We calculated the density and volume per atom of 11 crystals of space group R-3m with PBE, using VASP. The results are summarized in the table. The mean atomic mass in the table follows from the chemical formula alone.

<table>
<tr><th>crystal</th><th>density (g/cm³)</th><th>mean atomic mass (u)</th><th>volume per atom (Å³)</th></tr>
<tr><td>InSb2</td><td>6.4</td><td>119.4</td><td>30.9</td></tr>
<tr><td>In2SbSe3</td><td>5.5</td><td>98.1</td><td>29.5</td></tr>
<tr><td>InAs2</td><td>5.7</td><td>88.2</td><td>25.9</td></tr>
<tr><td>SnCl</td><td>5.0</td><td>77.1</td><td>25.3</td></tr>
<tr><td>Ga2As5</td><td>5.9</td><td>73.4</td><td>20.7</td></tr>
<tr><td>Ge2SbO3</td><td>4.8</td><td>52.5</td><td>18.0</td></tr>
<tr><td>TiIrSi4</td><td>6.1</td><td>58.7</td><td>15.9</td></tr>
<tr><td>VSi</td><td>4.5</td><td>39.5</td><td>14.6</td></tr>
<tr><td>LaB6</td><td>3.7</td><td>29.1</td><td>13.1</td></tr>
<tr><td>BePt</td><td>13.8</td><td>102.0</td><td>12.3</td></tr>
<tr><td>MnH5</td><td>2.5</td><td>10.0</td><td>6.5</td></tr>
</table>

The volume per atom ranges from 6.5 Å³ for MnH5 to 30.9 Å³ for InSb2. As a rule, the mean atomic mass is higher where the volume per atom is larger, though the trend is not strict. The trend does not hold for Ga2As5 and BePt. Although Ga2As5 has a larger volume per atom (20.7 Å³ versus 12.3 Å³), its mean atomic mass is lower, at 73.4 u compared with 102.0 u. On average, the volume per atom is 28.8 Å³ for the 3 crystals that contain indium, and 15.8 Å³ for the rest.